This report covers 18 crystals that contain thallium. Their minimum direct gaps were obtained from HSE06@PBE calculations carried out with GPAW. The crystal structures were relaxed beforehand with PBEsol, a different method from the one used for these values. The mean atomic mass in the table is not a result of the calculations but follows directly from the formula.

```
crystal             minimum direct gap (eV)  mean atomic mass (u)
AlTlF4 (P4/mmm)                       5.475                 51.23
Tl2SnPbIBr5 (Pmmm)                    0.885                126.11
TlPF6 (R-3m)                          7.478                 43.67
NaTlI2 (P4/mmm)                       3.089                120.29
LuTlTe2 (I4/mcm)                      1.503                158.64
AlTlF4 (I4/mcm)                       5.338                 51.23
CsTlF2 (P4/mmm)                       4.578                 93.82
TlBiI4 (Cmmm)                         1.462                153.49
InTl2Br3 (Cmmm)                       1.736                127.22
Cs2TlBiCl6 (Fm-3m)                    2.403                 89.19
KTlPb2I6 (P4/mmm)                     1.824                141.93
Tl2SnCl6 (Fm-3m)                      3.654                 82.24
KNa2TlF6 (Fm-3m)                      5.608                 40.34
KTlBr2 (P-3m1)                        3.968                100.82
Tl2SnF6 (P-3m1)                       5.334                 71.27
TlI (CsCl type)                       2.353                165.64
Mg2AlTlBr8 (Cmmm)                     2.606                 76.60
NaTlO2 (R-3m)                         1.877                 64.84
```

There is a tendency in the table: a higher mean atomic mass mostly comes with a smaller minimum direct gap. The tendency does not hold for KTlBr2 and NaTlO2. The mean atomic mass of KTlBr2 is higher, 100.82 u compared with 64.84 u, but its minimum direct gap, 3.968 eV, is larger than that of NaTlO2, 1.877 eV.